Below are 8 crystals that contain fluorine. Their effective hole mass, minimum direct gap and effective electron mass come from LDA calculations run in GPAW 26.7.0. The crystal structures were relaxed beforehand with PBE, a different method from the one used for these values.

```
crystal          hole mass (mₑ)  minimum direct gap (eV)  electron mass (mₑ)
PbClF (P4/nmm)              1.7                    3.167                 0.4
SrF2 (Pnma)                 2.1                    6.615                 0.5
CaF2 (Pnma)                 2.2                    7.100                 0.5
KBe2BO3F2 (R32)             2.6                    5.694                 0.6
NaH6SO6F (R3)               5.1                    4.486                 0.6
NaH6SeO6F (R3)              5.8                    3.140                 0.8
Li2TaOF5 (P3_1)             3.2                    4.705                 7.2
Li2NbOF5 (P3_1)             3.2                    4.186                 8.3
```

On the whole, the effective electron mass rises with the effective hole mass: where the effective hole mass is larger, the effective electron mass tends to be larger too. NaH6SeO6F and Li2NbOF5 go the other way. Although the effective hole mass of NaH6SeO6F is larger (5.8 mₑ versus 3.2 mₑ), its effective electron mass of 0.8 mₑ is smaller than the 8.3 mₑ found for Li2NbOF5. Split by whether they contain oxygen, the crystals give mean effective hole masses of 4.0 mₑ (the 5 that do) and 2.0 mₑ (the rest).